**Work function and surface energy for a set of films with (100) faces that contain silicon**

This table holds calculated work function and surface energy for 12 films with (100) faces that contain silicon. The calculations used PBE and were run in Quantum ESPRESSO.

| crystal | crystal structure | film | work function (eV) | surface energy (J/m²) |
|---|---|---|---|---|
| SrSi(100) | Cmcm | 4.8 Å | 2.769 | 0.825 |
| TiPtSi2(100) | Pmn2_1 | 6.1 Å | 4.558 | 1.086 |
| CoAuSi2(100) | Pmn2_1 | 3.5 Å | 4.735 | 1.131 |
| PdPtSi2(100) | Pmn2_1 | 3.5 Å | 4.909 | 1.137 |
| CaCu2Si2(100) | I4/mmm | 8.1 Å | 4.104 | 1.204 |
| Co2SiGe(100) | P2_1 | 9.1 Å | 4.503 | 1.426 |
| WMoSi2Ge2(100) | C2/m | 8.1 Å | 4.462 | 1.793 |
| TiNbSi2(100) | Immm | 3.6 Å | 3.621 | 1.952 |
| MoSiGe(100) | I4mm | 4.9 Å | 4.790 | 2.086 |
| VReSi4(100) | C2/m | 3.9 Å | 4.500 | 2.247 |
| Ti2SiC(100) | Pmn2_1 | 4.5 Å | 3.879 | 2.308 |
| HfCo2Si2(100) | I4/mmm | 7.5 Å | 4.585 | 2.577 |

The highest surface energy is found for HfCo2Si2(100), with 2.577 J/m². The lowest is found for SrSi(100), with 0.825 J/m². The work function does not follow the surface energy in any clear way in these data.